Crystals that contain sulfur and their net spin moment per atom, mean nearest-neighbour distance and degree of spin polarisation near the Fermi level

We ran PBE+D3(BJ) calculations in VASP 6.6.1 on 9 crystals that contain sulfur, and what you see in the table are the resulting net spin moment per atom, mean nearest-neighbour distance and degree of spin polarisation near the Fermi level. Keep in mind that the mean atomic mass comes from the formula, not from the calculations.

| crystal | structure | net moment per atom (μB) | mean nearest-neighbour distance (Å) | mean atomic mass (u) | degree of spin polarisation (%) |
|---|---|---|---|---|---|
| VMoTe3S | P3m1 | 0.124 | 2.592 | 93.6 | 46 |
| TiSnSeS3 | P3m1 | 0.018 | 2.517 | 57.0 | 13 |
| VWTe2S2 | P3m1 | 0.123 | 2.489 | 92.4 | 56 |
| Hf2MoS6 | C2/m | 0.099 | 2.479 | 71.7 | 27 |
| TaVSe2S2 | P3m1 | 0.152 | 2.451 | 75.7 | 20 |
| Sc2CuSeS3 | P-6m2 | 0.054 | 2.432 | 46.9 | 44 |
| VSnSeS3 | Cm | 0.116 | 2.424 | 57.5 | 52 |
| VMo2Se3S3 | P3m1 | 0.081 | 2.422 | 64.0 | 39 |
| Fe4TeS3 | P4mm | 0.035 | 2.192 | 55.9 | 7 |

Now compare net spin moment per atom with mean atomic mass: crystals with a larger net spin moment per atom mostly have a higher mean atomic mass too. If you compare Sc2CuSeS3 with TiSnSeS3, it goes against the trend. Sc2CuSeS3 has the larger net spin moment per atom (0.054 μB against 0.018 μB), and still its mean atomic mass (46.9 u) is lower than that of TiSnSeS3 (57.0 u).